In this exercise we look at 11 crystals that contain cadmium. Their effective electron mass, band gap, bulk modulus and minimum optical phonon frequency were calculated with PBE+D3(BJ), using VASP 6.6.1, and are listed in the table.

| crystal | structure | electron mass (mₑ) | band gap (eV) | bulk modulus (GPa) | min. optical phonon at Γ (cm⁻¹) |
|---|---|---|---|---|---|
| CdHgI4 | P-4m2 | 0.2 | 1.45 | 14 | 17 |
| CdH2O2 | P-3m1 | 0.3 | 1.66 | 49 | 232 |
| MgCdI2Br2 | Pmm2 | 0.3 | 2.26 | 14 | 27 |
| ZnCdCl4 | P2/m | 0.4 | 3.69 | 23 | 55 |
| CdCl2 | R-3m | 0.4 | 3.43 | 22 | 127 |
| CdHgCl4 | C2/m | 0.4 | 2.31 | 21 | 32 |
| CdHgI4 | C2/m | 0.4 | 1.09 | 18 | 30 |
| MgCdCl4 | C2/m | 0.5 | 3.90 | 22 | 69 |
| CaCdCl4 | C2/m | 0.5 | 3.78 | 20 | 53 |
| CaCdI4 | C2/m | 0.6 | 2.31 | 16 | 38 |
| CdGeCl6 | R3 | 1.0 | 2.45 | 15 | 49 |

On the whole, the minimum optical phonon frequency is higher where the bulk modulus is higher. CdHgCl4 goes against this tendency. Its bulk modulus is higher than that of CdGeCl6 (21 GPa against 15 GPa), yet its minimum optical phonon frequency, 32 cm⁻¹, is lower than the 49 cm⁻¹ of CdGeCl6. Averaged over the 4 crystals that contain iodine, the minimum optical phonon frequency is 28 cm⁻¹, compared with 88 cm⁻¹ for the rest. Of all the crystals listed, CdH2O2 has the highest minimum optical phonon frequency (232 cm⁻¹) and CdHgI4 (P-4m2) the lowest (17 cm⁻¹). Band gaps calculated with PBE+D3(BJ) are usually smaller than measured ones.